# Films with (001) faces: work function and mean nearest-neighbour distance

This table holds calculated work function and mean nearest-neighbour distance of 8 films with (001) faces. Method: r2SCAN, program: VASP.

| crystal | crystal structure | film | work function (eV) | mean nearest-neighbour distance (Å) |
|---|---|---|---|---|
| CoNiB2(001) | P2_1/m | 5.3 Å | 4.6 | 1.8865 |
| NiSi(001) | Pmmn | 9.4 Å | 4.6 | 2.3377 |
| TiIrSi2(001) | P2_1/m | 18.1 Å | 5.0 | 2.4208 |
| ReTe2(001) | Pa-3 | 9.8 Å | 4.7 | 2.6305 |
| Al(001) | fcc | 12.0 Å | 4.3 | 2.8113 |
| Cd(001) | I4/mmm | 13.0 Å | 3.8 | 2.9546 |
| Zr(001) | fcc | 4.5 Å | 4.0 | 3.0211 |
| LaBi(001) | rock salt | 19.7 Å | 3.8 | 3.2965 |

Where the mean nearest-neighbour distance is larger, the work function is usually smaller. Compare TiIrSi2(001) and CoNiB2(001): the mean nearest-neighbour distance is larger for TiIrSi2(001) (2.4208 Å, against 1.8865 Å), but the work function is larger (5.0 eV, against 4.6 eV).